### Crystals of space group Pnma: Poisson's ratio, longitudinal speed of sound and heat capacity at 300 K

The table lists the Poisson's ratio, longitudinal speed of sound and heat capacity at 300 K of 14 crystals of space group Pnma. All values were calculated with PET-OMAD-S in UPET 0.3.1.

```
crystal  Poisson's ratio  longitudinal speed of sound (km/s)  isobaric heat capacity at 300 K (J/(K·mol of atoms))
PbBr2             0.3619                                 2.0                                                  25.6
LuPtSi            0.3274                                 4.1                                                  23.9
TiCu              0.3395                                 5.3                                                  23.8
HfPtSi            0.2868                                 4.7                                                  23.1
TaPtSi            0.3537                                 4.5                                                  23.1
TaPdSi            0.3316                                 5.1                                                  23.1
PdSi              0.3306                                 5.6                                                  23.0
ZrPdSi            0.2660                                 5.9                                                  22.9
NbPdSi            0.3163                                 5.9                                                  22.9
ZrMoSi            0.2411                                 6.6                                                  22.4
TiSi              0.2272                                 7.9                                                  21.3
BaH2              0.2797                                 3.4                                                  15.7
SrH2              0.2360                                 4.5                                                  14.3
CaH2              0.2274                                 6.7                                                  13.0
```

Of all entries, PbBr2 shows the highest heat capacity at 300 K, 25.6 J/(K·mol of atoms). At the other end is CaH2, with 13.0 J/(K·mol of atoms). In most cases, where the Poisson's ratio is higher, the heat capacity at 300 K is higher. Not all pairs follow the trend. TaPtSi has a higher Poisson's ratio than LuPtSi (0.3537 vs. 0.3274). Its heat capacity at 300 K is lower, though: 23.1 J/(K·mol of atoms) vs. 23.9 J/(K·mol of atoms). PdSi and HfPtSi are another exception. PdSi has the higher Poisson's ratio, 0.3306 against 0.2868. Yet its heat capacity at 300 K is lower, 23.0 J/(K·mol of atoms) against 23.1 J/(K·mol of atoms).